Listed below are 15 zinc-doped crystals with their change in volume per atom and distance to the site's neighbours. The values were calculated in the unnamed plane-wave code at the PBE+D3(BJ) level.

| crystal | crystal structure | defect | change in volume (%) | mean distance to neighbours (Å) |
|---|---|---|---|---|
| CuHClF | R3m | Zn-doped, −1% biaxial strain in the (0001) plane, cell of 32 atoms | 1.19 | 2.5717 |
| Ga2GeSe | R3m | Zn-doped, cell of 64 atoms | -0.15 | 2.4314 |
| As | Cmce | Zn-doped, cell of 24 atoms | -0.32 | 2.4446 |
| Al8Se5S3 | P3m1 | Zn-doped, cell of 48 atoms | -0.71 | 2.4471 |
| GaInSe2 | Pm | Zn-doped, cell of 32 atoms | -0.88 | 2.5020 |
| GaIn3Se4 | P3m1 | Zn-doped, cell of 32 atoms | -0.90 | 2.5315 |
| Ga2In2Se3S | P3m1 | Zn-doped, cell of 32 atoms | -0.99 | 2.5047 |
| Al4Se3S | P3m1 | Zn-doped, cell of 32 atoms | -1.29 | 2.4587 |
| Ga3TlGe4Te4 | Cm | Zn-doped, cell of 24 atoms | -1.30 | 2.5927 |
| InSe | P6_3/mmc | Zn-doped, cell of 32 atoms | -1.58 | 2.5222 |
| AuSe | C2/m | Zn-doped, cell of 32 atoms | -1.61 | 2.5278 |
| AgSbI4 | P3m1 | Zn-doped, cell of 24 atoms | -1.66 | 2.9269 |
| Bi2SeO5 | Aem2 | Zn-doped, cell of 32 atoms | -1.67 | 1.9264 |
| InTe | P6_3/mmc | Zn-doped, cell of 32 atoms | -1.77 | 2.6582 |
| Ga3InSe4 | P3m1 | Zn-doped, cell of 32 atoms | -1.98 | 2.4477 |

Of the crystals in the table, Zn-doped AgSbI4 had the largest distance to the site's neighbours, at 2.9269 Å, and Zn-doped Bi2SeO5 the smallest, at 1.9264 Å. No clear relation between the distance to the site's neighbours and the change in volume per atom was seen in this table.

For Zn-doped CuHClF the distance to the site's neighbours was 2.5717 Å and the change in volume per atom 1.19 %. For Zn-doped Ga3TlGe4Te4 the distance to the site's neighbours was almost the same, 2.5927 Å, while the change in volume per atom was clearly different, -1.30 %. The 10 crystals that contain selenium had a mean distance to the site's neighbours of 2.4299 Å, the others one of 2.6388 Å.